# Table of net spin moment per atom and density of states near the Fermi level for films that contain palladium

The table below lists net spin moment per atom and density of states near the Fermi level for 10 films that contain palladium. These are calculated values, obtained with PBE using VASP.

| crystal | crystal structure | film | net moment per atom (μB) | DOS within 0.2 eV of the Fermi level (states/eV per atom) |
|---|---|---|---|---|
| MnFeNiPd(100) | Ama2 | 8.6 Å | 1.98 | 0.80 |
| Co6Pd(100) | C2/m | 8.4 Å | 1.54 | 1.09 |
| Fe2PdPt(110) | Pmmm | 6.6 Å | 1.72 | 0.88 |
| Ni2Pd(100) | Immm | 5.3 Å | 0.59 | 1.91 |
| CoNiPd(11-20) | P3m1 | 5.3 Å | 0.98 | 1.25 |
| FePd3(110) | Pmmm | 6.7 Å | 1.05 | 1.01 |
| FeCoPd(100) | I4mm | 4.2 Å | 1.76 | 0.95 |
| NiAg2Pd(110) | Pmmm | 6.9 Å | 0.17 | 1.03 |
| PdPtRh(0001) | – | 14 Å, Pt at the surface | 0.10 | 2.02 |
| NiPd(11-20) | WC type | 5.4 Å | 0.56 | 1.68 |

In most cases, a crystal whose net spin moment per atom is larger has a density of states near the Fermi level that is lower. Ni2Pd(100) and NiAg2Pd(110) are a case where the trend breaks. Although Ni2Pd(100) has the larger net spin moment per atom, at 0.59 μB versus 0.17 μB, its density of states near the Fermi level is higher, at 1.91 states/eV per atom versus 1.03 states/eV per atom. Of all the entries, MnFeNiPd(100) comes out with the largest net spin moment per atom (1.98 μB) and PdPtRh(0001) with the smallest (0.10 μB). The 4 crystals that contain iron have a mean net spin moment per atom of 1.63 μB, while the rest average 0.66 μB.